### Crystals of space group I4/mmm: Young's modulus, minimum optical phonon frequency and effective hole mass

For 6 crystals of space group I4/mmm, I give the Young's modulus, minimum optical phonon frequency and effective hole mass below. These are calculated values, obtained with PBE as implemented in SIESTA 5.4.2.

```
crystal,Young's modulus (GPa),min. optical phonon at Γ (cm⁻¹),hole mass (mₑ)
Sr4Sb2O,69.36,-30,0.26
Lu2InN3,285.69,99,0.27
Cs3Rb2I3Br2,17.50,16,1.15
Li2PdH4,32.01,202,1.23
Li2NiH4,37.39,220,2.15
BaO2,85.23,129,3.05
```

Li2NiH4 has the highest minimum optical phonon frequency here (220 cm⁻¹), while Sr4Sb2O has the lowest (-30 cm⁻¹). On the whole, the minimum optical phonon frequency follows the effective hole mass: a larger effective hole mass mostly comes with a higher minimum optical phonon frequency. Compare Cs3Rb2I3Br2 with Lu2InN3: Cs3Rb2I3Br2 has the larger effective hole mass (1.15 mₑ versus 0.27 mₑ), but a minimum optical phonon frequency (16 cm⁻¹) that is lower than that of Lu2InN3 (99 cm⁻¹). I list imaginary phonon frequencies as negative values. Any negative entry therefore means the structure is not stable as given.